Calculations with r2SCAN in VASP supplied the band gap, volume per atom, formation energy and density for the 9 crystals that contain germanium listed here.

| crystal | structure | band gap (eV) | volume per atom (Å³) | formation energy (eV/atom) | density (g/cm³) |
|---|---|---|---|---|---|
| Sc2Ge2O7 | C2/c | 5.046 | 12.535 | -2.79 | 4.2 |
| HfGeO4 | P2_1/c | 3.311 | 10.815 | -2.81 | 8.1 |
| MgCdGePbO6 | R3 | 1.008 | 11.581 | -1.70 | 7.3 |
| Si9Ge7 | P3m1 | 0.283 | 21.196 | 0.03 | 3.7 |
| Ge6Te2SeS3 | C2/m | 0.258 | 22.883 | -0.07 | 5.2 |
| TaGe | P6_3/mmc | 0.000 | 21.768 | 0.32 | 9.7 |
| LuPdGe | P6_3mc | 0.000 | 18.947 | -0.95 | 10.3 |
| Pt4Si3Ge | Cmc2_1 | 0.000 | 15.443 | -0.64 | 12.6 |
| Ga3Ge2 | P4/mbm | 0.000 | 19.306 | 0.31 | 6.1 |

The 3 crystals that contain oxygen have a mean band gap of 3.122 eV, the others one of 0.090 eV. Broadly speaking, formation energy and band gap move in opposite directions in this table. The trend fails for Si9Ge7 against LuPdGe: Si9Ge7 leads in formation energy (0.03 eV/atom against -0.95 eV/atom), but its band gap is larger (0.283 eV against 0.000 eV).